**Table of longitudinal speed of sound, Debye temperature, band gap and Poisson's ratio, crystals of three elements**

For 13 crystals of three elements, the longitudinal speed of sound, Debye temperature, band gap and Poisson's ratio were calculated with PBEsol using Quantum ESPRESSO. The results are collected in the following table.

\begin{tabular}{lrrrrr}
\hline
crystal & structure & longitudinal speed of sound (km/s) & elastic Debye temperature (K) & band gap (eV) & Poisson's ratio \\
\hline
NbRhPb & half-Heusler & 4.58 & 273.33 & 0.80 & 0.35 \\
Li9PN2 & R-3m & 7.57 & 589.79 & 0.96 & 0.27 \\
Cs4I3Br & Pm-3m & 2.07 & 97.04 & 3.96 & 0.30 \\
Rb6TeSe2 & Immm & 2.64 & 131.15 & 1.83 & 0.30 \\
Na3LiCl4 & Pm-3m & 4.78 & 331.44 & 5.18 & 0.25 \\
ScTiRu2 & P4/mmm & 6.19 & 446.72 & 0.00 & 0.30 \\
Zn3CuO4 & Pm-3m & 6.25 & 471.09 & 0.00 & 0.35 \\
LaScP2 & P4/mmm & 5.80 & 393.42 & 0.00 & 0.24 \\
Ba4SeS3 & Pm-3m & 4.14 & 242.39 & 1.96 & 0.26 \\
CsK3I4 & Pm-3m & 2.34 & 116.61 & 3.67 & 0.29 \\
ScHfN2 & P4/mmm & 7.40 & 664.18 & 0.00 & 0.20 \\
Be5CdSe6 & P3m1 & 5.16 & 366.10 & 1.42 & 0.26 \\
YAl3N4 & Cmmm & 9.42 & 859.35 & 1.64 & 0.23 \\
\hline
\end{tabular}

In most cases, a crystal with a higher Debye temperature also has a higher longitudinal speed of sound. ScHfN2 and Li9PN2 run against this tendency. ScHfN2 has the higher Debye temperature of the two (664.18 K against 589.79 K), yet its longitudinal speed of sound is lower (7.40 km/s against 7.57 km/s). Of the crystals in the table, YAl3N4 has the highest longitudinal speed of sound (9.42 km/s) and Cs4I3Br the lowest (2.07 km/s).